## Films with (100) faces: surface energy and work function

Here you find 10 films with (100) faces with their surface energy and work function, all calculated with PBE using VASP.

```
crystal        crystal structure    film  surface energy (J/m²)  work function (eV)
Ni2B(100)                 I4/mcm   7.5 Å                    2.6               4.356
MoSiGe(100)                 I4mm   8.2 Å                    2.2               4.713
TiPt(100)                   Pmma   6.9 Å                    1.8               4.088
Nb2As3P(100)                C2/m   4.6 Å                    0.9               4.618
Zn3Ge(100)                I4/mmm   4.0 Å                    0.7               4.296
Li3In(100)                I4/mmm   8.4 Å                    0.6               3.424
CaMn2Pb2(100)             I4/mmm   9.0 Å                    0.7               3.778
TiAl2(100)                  Cmmm   3.9 Å                    1.7               4.159
BaAl4(100)                I4/mmm  11.4 Å                    0.8               3.468
HfNi2Si2(100)             I4/mmm   7.5 Å                    2.2               4.668
```

Crystals with a larger work function mostly have a higher surface energy as well. Not every pair fits. The surface energy of Nb2As3P(100) is lower than that of TiPt(100) (0.9 J/m² against 1.8 J/m²), although the work function of Nb2As3P(100) is larger (4.618 eV against 4.088 eV). With work function values of 4.618 eV and 4.668 eV, Nb2As3P(100) and HfNi2Si2(100) are hard to tell apart by work function. Their surface energy separates them clearly, 0.9 J/m² against 2.2 J/m².